Numerical experiment: mean nearest-neighbour distance and formation energy of crystals of space group C2/m

In this experiment 12 crystals of space group C2/m were calculated with PBEsol in the unnamed plane-wave code, and their mean nearest-neighbour distance and formation energy are set out below. The mean atomic mass is not a calculated result. It follows directly from the chemical formula.

\begin{tabular}{lrrr}
\hline
crystal & mean atomic mass (u) & mean nearest-neighbour distance (Å) & formation energy (eV/atom) \\
\hline
Hf4CoIr7 & 176.5 & 2.65 & -0.64 \\
Cd13Fe & 108.4 & 2.86 & 0.06 \\
ZrHfTiN3 & 59.9 & 2.18 & -1.87 \\
NbMo3N4 & 54.6 & 2.16 & -0.75 \\
Rb5KF6 & 48.4 & 2.74 & -2.67 \\
Zr3Ti2NbN6 & 45.5 & 2.18 & -1.75 \\
Co3PdSi8 & 42.3 & 2.30 & -0.52 \\
LuScNi4O8 & 41.6 & 1.91 & -1.75 \\
Ti5NbN6 & 34.7 & 2.10 & -1.80 \\
ZrTiO4 & 33.8 & 1.91 & -3.26 \\
AlGaO3 & 28.9 & 1.81 & -2.47 \\
Ti3VO8 & 26.9 & 1.92 & -2.92 \\
\hline
\end{tabular}

Cd13Fe shows the highest formation energy in the table (0.06 eV/atom), ZrTiO4 the lowest (-3.26 eV/atom). On the whole, the mean atomic mass is higher where the formation energy is higher. A departure from this is found for Co3PdSi8 and ZrHfTiN3. Although the formation energy of Co3PdSi8 is higher (-0.52 eV/atom versus -1.87 eV/atom), its mean atomic mass is lower (42.3 u versus 59.9 u). The 4 crystals that contain oxygen have a mean formation energy of -2.60 eV/atom, the remainder one of -1.24 eV/atom.